Crystals that contain nickel: calculated volume per atom and maximum atomic spin moment

For this exercise we took 10 crystals that contain nickel and calculated their volume per atom and maximum atomic spin moment with PBE, using the unnamed code. The results are in the table. The column with the mean atomic mass was taken from the formulas, not from the calculations.

| crystal | structure | mean atomic mass (u) | volume per atom (Å³) | max. spin moment of an atom (μB) |
|---|---|---|---|---|
| TaCo8NiMo2 | Pmm2 | 75 | 11.760 | 0.41 |
| Ni3Pt2 | C2/m | 113 | 12.968 | 0.75 |
| In4Co3Ni3AgPd | Pm | 86 | 17.063 | 1.53 |
| Co2NiCu3Ir2 | P2 | 94 | 12.386 | 1.77 |
| CoNi6Pt | P4/mmm | 76 | 11.572 | 1.87 |
| Fe7NiB4 | Amm2 | 41 | 8.984 | 2.06 |
| Fe2CoNi2 | Cm | 58 | 11.280 | 2.66 |
| Fe3Ni2Pt | C2/m | 80 | 12.290 | 2.72 |
| Fe7Co5NiPt | Amm2 | 67 | 11.982 | 2.87 |
| MnNiSb | I-4m2 | 78 | 17.371 | 3.68 |

Looking down the volume per atom column, we found the largest value for MnNiSb (17.371 Å³) and the smallest for Fe7NiB4 (8.984 Å³). The volume per atom and the mean atomic mass tended to move together. Crystals whose volume per atom was larger mostly had a mean atomic mass that was higher. Not all crystals followed this. Compared with Co2NiCu3Ir2, MnNiSb had a larger volume per atom, 17.371 Å³ against 12.386 Å³, and still a lower mean atomic mass, 78 u against 94 u. The mean volume per atom was 11.134 Å³ for the 4 crystals that contain iron and 13.853 Å³ for all the others.